## Calculated elastic constant C44, elastic constant C33 and minimum optical phonon frequency of crystals of space group P4mm that contain silicon

The table lists the elastic constant C44, elastic constant C33 and minimum optical phonon frequency of 7 crystals of space group P4mm that contain silicon, which we calculate with PET-OMat-S in UPET.

```
crystal      C44 (GPa)  C33 (GPa)  min. optical phonon at Γ (cm⁻¹)
RuMoSi3Ge       100.94      352.7                            116.6
PtIrSiGe         86.88      341.7                             78.1
Ni2Pt2Si3Ge      68.90      313.7                             68.6
FeCoNi2Si8       60.81      188.6                             99.7
Ni2Pt2SiGe       39.23      323.5                             85.3
CaIn2Si2         15.60       68.1                             76.1
SrY2Si2           1.49       37.1                             36.5
```

The minimum optical phonon frequency is highest for RuMoSi3Ge, at 116.6 cm⁻¹, and lowest for SrY2Si2, at 36.5 cm⁻¹. The table shows a tendency for the elastic constant C33 to increase with the minimum optical phonon frequency. FeCoNi2Si8 departs from this tendency. Its minimum optical phonon frequency is higher than that of PtIrSiGe (99.7 cm⁻¹ against 78.1 cm⁻¹), but its elastic constant C33 is lower (188.6 GPa against 341.7 GPa).